Crystals that contain carbon and their density, electronic permittivity and minimum optical phonon frequency

The table lists the density, electronic permittivity and minimum optical phonon frequency of 11 crystals that contain carbon. All values were calculated with PBEsol in VASP.

\begin{tabular}{lrrr}
\hline
crystal & density (g/cm³) & electronic relative permittivity & min. optical phonon at Γ (cm⁻¹) \\
\hline
MgCN2 (I-42d) & 1.9 & 2.864 & 78.32 \\
K2CaC2O6 (R-3m) & 2.6 & 2.612 & 66.44 \\
SiCO4 (C222\_1) & 2.8 & 2.780 & 107.16 \\
Al5C3N (P6\_3/mmc) & 3.1 & 7.260 & 86.83 \\
SiC (wurtzite) & 3.2 & 7.156 & 253.36 \\
KTeCN (Pbcm) & 3.2 & 3.816 & 33.81 \\
SiC3 (P3m1) & 3.3 & 7.329 & 318.26 \\
SiC5 (P3m1) & 3.4 & 6.948 & 279.20 \\
Si4GeC5 (I-4) & 3.8 & 7.286 & 276.88 \\
CuTeCN (R3m) & 3.9 & 5.459 & 114.33 \\
PbCO3 (Pnma) & 6.7 & 4.201 & 28.85 \\
\hline
\end{tabular}

The minimum optical phonon frequency is highest for SiC3 (318.26 cm⁻¹) and lowest for PbCO3 (28.85 cm⁻¹). The electronic permittivity and the minimum optical phonon frequency tend to rise together. A higher electronic permittivity mostly goes with a higher minimum optical phonon frequency. PbCO3 is an exception. Its electronic permittivity is higher than that of SiCO4 (4.201 against 2.780). But its minimum optical phonon frequency is lower: 28.85 cm⁻¹ against 107.16 cm⁻¹. The mean minimum optical phonon frequency is 246.97 cm⁻¹ for the crystals that contain silicon. There are 5 of them. The mean for all other crystals is 68.10 cm⁻¹.